## Minimum direct gap and formation energy of crystals of space group R3m, as calculated

What you see in the table are the minimum direct gap and formation energy of 7 crystals of space group R3m, calculated with LDA using CP2K.

| crystal | minimum direct gap (eV) | formation energy (eV/atom) |
|---|---|---|
| NaYAsBr | 2.2 | -1.47 |
| Y2Al2GaN5 | 2.3 | -1.36 |
| MgZnSeS | 1.8 | -1.05 |
| Al7AsP6 | 2.2 | -0.61 |
| Zn3Cd2Se5 | 0.6 | -0.60 |
| SnPb4Te4Se | 0.3 | -0.37 |
| Al2In5As5P2 | 0.2 | -0.28 |

In general, a larger minimum direct gap comes with a lower formation energy in this table, with some exceptions. Y2Al2GaN5 and NaYAsBr go against the trend. Y2Al2GaN5 has the larger minimum direct gap of the two (2.3 eV versus 2.2 eV), but its formation energy of -1.36 eV/atom is higher than the -1.47 eV/atom we get for NaYAsBr. The formation energy is highest for Al2In5As5P2 (-0.28 eV/atom) and lowest for NaYAsBr (-1.47 eV/atom).